We calculate the defect formation energy and outward shift of the neighbours of 7 point defects in crystals that contain zinc with PET-MAD-S 1.6, using UPET 0.3.1, and collect the results in the table below.

| crystal | crystal structure | defect | defect formation energy (eV) | mean outward shift of neighbours (Å) |
|---|---|---|---|---|
| MgZnTe2 | P3m1 | Te vacancy (next to 3 Mg and 1 Zn), cell of 35 atoms | 3.7 | -0.2 |
| Zn2TeS | R3m | Zn-on-Te antisite, cell of 28 atoms | 3.1 | -0.2 |
| HfZn2 | cubic Laves | Zn vacancy, cell of 23 atoms | 1.5 | -0.1 |
| CaZn2SbAs | P3m1 | Zn vacancy (4-fold site), cell of 29 atoms | 1.3 | -0.1 |
| Mg2Zn2CdO5 | R3m | Cd-on-Zn antisite (site 1 of 2), cell of 30 atoms | 1.1 | 0.2 |
| Zn3Al2Pt3 | Pm | Pt-on-Al antisite (13-fold site), cell of 32 atoms | 0.5 | 0.0 |
| Li2Zn | R3m | Li vacancy (site 1 of 2), cell of 26 atoms | 0.5 | 0.0 |

The defect formation energy and the outward shift of the neighbours mostly move in opposite directions: where the defect formation energy is higher, the outward shift of the neighbours is usually smaller. The Cd-on-Zn antisite in Mg2Zn2CdO5 and the Pt-on-Al antisite in Zn3Al2Pt3 go against the tendency. The defect formation energy of the Cd-on-Zn antisite in Mg2Zn2CdO5 is higher (1.1 eV, compared with 0.5 eV), and still its outward shift of the neighbours is larger: 0.2 Å compared with 0.0 Å. For the defect energies, we use neutral defects and exchange atoms with the pure elements.